The table below lists the minimum direct gap, volume per atom and effective electron mass of 9 crystals of space group Pm. I calculated all values with PBEsol in the unnamed code. These results say nothing about whether each crystal can be made. A few exist only on paper.

| crystal | minimum direct gap (eV) | volume per atom (Å³) | electron mass (mₑ) |
|---|---|---|---|
| TaNbP2O10 | 2.0 | 12.2 | 1.51 |
| Au2SeC2SN2 | 2.2 | 23.5 | 1.21 |
| Ag6WGeS8 | 1.1 | 21.8 | 0.91 |
| HfSi4PbN8 | 1.0 | 12.3 | 0.50 |
| Hf2GeN4 | 1.4 | 14.7 | 0.41 |
| ZrHfTi2S8 | 0.4 | 18.2 | 0.39 |
| HfSn2N4 | 0.8 | 16.1 | 0.22 |
| Mg4TeSe2S | 1.9 | 26.8 | 0.20 |
| Y4AlGaIn4N10 | 1.6 | 12.5 | 0.19 |

I find the largest volume per atom for Mg4TeSe2S (26.8 Å³) and the smallest for TaNbP2O10 (12.2 Å³). I looked for a connection between the volume per atom and the effective electron mass but see none that is clear. Of the crystals in the table, 4 contain sulfur. Their mean volume per atom is 22.6 Å³, against 13.6 Å³ for the remaining ones.